**The mean nearest-neighbour distance and surface energy of films with (110) faces that contain germanium**

Using Quantum ESPRESSO and PBEsol, I worked out the mean nearest-neighbour distance and surface energy of 15 films with (110) faces that contain germanium. The results are gathered in the table.

| crystal | crystal structure | film | mean nearest-neighbour distance (Å) | surface energy (J/m²) |
|---|---|---|---|---|
| Zn2GeO4(110) | I-42d | 5.0 Å | 1.7986 | 0.8 |
| NiPtSiGe(110) | P4mm | 9.4 Å | 2.3964 | 0.9 |
| SiGeO4(110) | C222_1 | 14.9 Å | 1.6459 | 1.0 |
| CoNiSiGe(110) | Pmm2 | 8.9 Å | 2.3142 | 1.3 |
| LaNi2SiGe(110) | I4mm | 8.2 Å | 2.4073 | 1.5 |
| MnNi2Ge(110) | Heusler | 4.0 Å | 2.4247 | 1.6 |
| Ni2SiGe(110) | Pmc2_1 | 8.7 Å | 2.2779 | 1.6 |
| HfTiSi2Ge2(110) | F222 | 6.5 Å | 2.4843 | 1.8 |
| ZnRu2Ge(110) | P4/mmm | 8.4 Å | 2.5310 | 1.9 |
| TiSiGe(110) | F222 | 4.2 Å | 2.4959 | 1.9 |
| ZrPtGe(110) | half-Heusler | 4.3 Å | 2.5473 | 2.0 |
| TiWSi2Ge2(110) | F222 | 4.1 Å | 2.4687 | 2.0 |
| TiPtGe(110) | half-Heusler | 8.4 Å | 2.5002 | 2.2 |
| MoSiGe(110) | I4mm | 9.2 Å | 2.5501 | 2.2 |
| HfPtGe(110) | half-Heusler | 10.8 Å | 2.5847 | 2.2 |

The surface energy and the mean nearest-neighbour distance largely move in step: the higher the one, the larger the other, as a rule. Ni2SiGe(110) and NiPtSiGe(110) break the pattern. With 1.6 J/m², Ni2SiGe(110) has the higher surface energy (against 0.9 J/m² for NiPtSiGe(110)), while its mean nearest-neighbour distance of 2.2779 Å is smaller than the 2.3964 Å of NiPtSiGe(110). I found another exception in TiWSi2Ge2(110) and ZnRu2Ge(110). Although TiWSi2Ge2(110) has the higher surface energy of the two, 2.0 J/m² versus 1.9 J/m², its mean nearest-neighbour distance is smaller: 2.4687 Å against 2.5310 Å for ZnRu2Ge(110).